Below are 6 crystals of three elements. Their volume per atom, effective hole mass and formation energy come from vdW-DF3-opt2 calculations carried out in Quantum ESPRESSO. Only the mean atomic mass is taken from the formula. The other values are calculated.

\begin{tabular}{lrrrrr}
\hline
crystal & structure & volume per atom (Å³) & hole mass (mₑ) & formation energy (eV/atom) & mean atomic mass (u) \\
\hline
AlGeTe3 & P-31m & 29.798 & 0.3 & -0.232 & 96.5 \\
Ge3Te2Se & P3m1 & 25.776 & 0.2 & -0.157 & 92.0 \\
MgSc2Se4 & R-3m & 27.337 & 1.3 & -1.373 & 61.4 \\
Zn2BeS3 & Imm2 & 17.606 & 0.5 & -1.009 & 39.3 \\
Si5SnN8 & I-4 & 10.562 & 1.3 & -0.881 & 26.5 \\
Al4PN3 & Pm-3m & 10.540 & 0.4 & -0.632 & 22.6 \\
\hline
\end{tabular}

The formation energy and the effective hole mass tend to move in opposite directions: a higher formation energy usually means a smaller effective hole mass. The tendency does not hold for Si5SnN8 and Zn2BeS3. Although Si5SnN8 has the higher formation energy, -0.881 eV/atom compared with -1.009 eV/atom, its effective hole mass of 1.3 mₑ is larger than the 0.5 mₑ of Zn2BeS3.